### Results for outward shift of the neighbours, defect formation energy and maximum shift of a host atom of point defects in crystals that contain phosphorus

Calculated values of the outward shift of the neighbours, defect formation energy and maximum shift of a host atom are reported here for 11 point defects in crystals that contain phosphorus. All calculations were carried out in SevenNet 0.13.0 at the SevenNet-l3i5 level.

\begin{tabular}{lrrrrr}
\hline
crystal & crystal structure & defect & mean outward shift of neighbours (Å) & defect formation energy (eV) & max. shift of a host atom (Å) \\
\hline
Ga4As3P & P-43m & As-on-P antisite, cell of 32 atoms & 0.09 & 0.144 & 0.088 \\
In4SbP3 & P-43m & Sb-on-P antisite, cell of 32 atoms & 0.19 & 0.254 & 0.193 \\
Al5GaAs5P & P3m1 & P-on-Al antisite (site 2 of 5), cell of 36 atoms & 0.08 & 1.072 & 0.326 \\
Al3InAs3P & Amm2 & P-on-Al antisite (next to 4 As), cell of 32 atoms & 0.03 & 1.874 & 0.064 \\
AlIn4P5 & R3m & P vacancy (site 3 of 5), cell of 29 atoms & -0.15 & 1.961 & 0.157 \\
AlIn3As2P2 & R3m & Al-on-As antisite (next to 1 Al and 3 In), cell of 32 atoms & 0.04 & 2.079 & 0.182 \\
Al6SbAsP4 & Cm & P-on-Al antisite (site 2 of 6), cell of 36 atoms & 0.02 & 2.400 & 0.053 \\
Ga2AsP & Cm & P vacancy (site 1 of 2), cell of 31 atoms & -0.04 & 2.718 & 0.169 \\
Al2In2AsP3 & R3m & In vacancy (next to 4 P), cell of 31 atoms & -0.26 & 3.073 & 0.294 \\
Al3AsP2 & P3m1 & As vacancy, cell of 23 atoms & -0.17 & 3.728 & 0.226 \\
Al4InP5 & R3m & Al vacancy (site 1 of 4), cell of 29 atoms & -0.16 & 3.854 & 0.290 \\
\hline
\end{tabular}

A tendency is seen for the defect formation energy to fall as the outward shift of the neighbours rises: a larger outward shift of the neighbours mostly goes with a lower defect formation energy. This tendency is not followed by the P-on-Al antisite in Al6SbAsP4 and the P vacancy in AlIn4P5. Although the P-on-Al antisite in Al6SbAsP4 has the larger outward shift of the neighbours (0.02 Å, compared with -0.15 Å for the P vacancy in AlIn4P5), its defect formation energy of 2.400 eV is higher than the 1.961 eV of the P vacancy in AlIn4P5. A deviation of the same kind is observed for the Al vacancy in Al4InP5 relative to the In vacancy in Al2In2AsP3. The outward shift of the neighbours of the Al vacancy in Al4InP5 is larger, at -0.16 Å against -0.26 Å, but a higher defect formation energy is obtained for it (3.854 eV against 3.073 eV). Of all entries, the Sb-on-P antisite in In4SbP3 has the largest outward shift of the neighbours, at 0.19 Å, while the In vacancy in Al2In2AsP3 has the smallest, at -0.26 Å. Averaged over the 8 crystals that contain aluminium, the outward shift of the neighbours is -0.07 Å, while the remaining crystals average 0.08 Å. The defect energies are calculated for neutral defects, with atoms exchanged with the pure elements.